### Band gap and lattice parameter a of crystals of space group P-4m2 that contain sulfur

The band gap and lattice parameter a in this table come from PBE calculations in Quantum ESPRESSO 7.5 and cover 12 crystals of space group P-4m2 that contain sulfur.

| crystal | band gap (eV) | a (Å) |
|---|---|---|
| CdCuS2 | 0.00 | 3.9521 |
| CuInS2 | 0.00 | 3.9657 |
| CdHgS2 | 0.17 | 4.2246 |
| ZrTiS4 | 0.26 | 4.3197 |
| HfTiS4 | 0.28 | 4.3098 |
| Zr2HfTiS8 | 0.36 | 4.3640 |
| Hf3TiS8 | 0.38 | 4.3445 |
| Cd3HgS4 | 0.55 | 4.2121 |
| MgHgS2 | 1.07 | 4.1554 |
| ZnCd3S4 | 1.14 | 4.0911 |
| MgCd3S4 | 1.44 | 4.1609 |
| Be2TeS | 1.62 | 3.7415 |

I looked for a link between lattice parameter a and band gap here and did not find a clear one.